## Computed volume per atom and density of selected crystals that contain iridium

Here we collect calculated volume per atom and density for 14 crystals that contain iridium. The calculations used PBEsol and were run in VASP. No calculation was needed for the mean atomic mass, since it follows from the formula.

| crystal | volume per atom (Å³) | mean atomic mass (u) | density (g/cm³) |
|---|---|---|---|
| NaSr3IrO6 (R-3c) | 13.87 | 52 | 6.2 |
| Al6Cu4IrRu (P2/m) | 14.00 | 59 | 7.0 |
| NiIr4Si10 (I4/m) | 14.79 | 74 | 8.3 |
| Al8CoRh2IrRu4 (Cmmm) | 12.98 | 67 | 8.6 |
| Al2Cd4AuIr (R3m) | 19.30 | 112 | 9.6 |
| AlIr (NiAs type) | 15.50 | 110 | 11.7 |
| Cr3Ir (Pm-3n) | 12.10 | 87 | 12.0 |
| ZnIr (NiAs type) | 16.79 | 129 | 12.7 |
| MgGa6Ir6 (P6/mmm) | 15.63 | 123 | 13.0 |
| Ir3Mo3SiGe2 (P-6) | 14.60 | 115 | 13.1 |
| Al2PtIr (Heusler) | 13.89 | 110 | 13.2 |
| Lu4Ag2AuIr (R-3m) | 20.24 | 163 | 13.4 |
| ZnIr2B2 (I4/mmm) | 11.01 | 94 | 14.2 |
| NbIr3 (P6_3/mmc) | 14.63 | 167 | 19.0 |

NbIr3 has the highest density in the table (19.0 g/cm³), and NaSr3IrO6 the lowest (6.2 g/cm³). The density and the mean atomic mass tend to go together in this table: a higher density usually comes with a higher mean atomic mass. ZnIr2B2 and ZnIr go against this trend. ZnIr2B2 has the higher density of the two (14.2 g/cm³ against 12.7 g/cm³), yet its mean atomic mass (94 u) is lower than that of ZnIr (129 u). Even though its atoms are heavier, ZnIr ends up less dense than ZnIr2B2. The reason is that each atom in ZnIr takes up more room, 16.79 Å³ compared with 11.01 Å³. Al2PtIr and Lu4Ag2AuIr have nearly the same density (13.2 g/cm³ and 13.4 g/cm³) but clearly different mean atomic masses: 110 u and 163 u.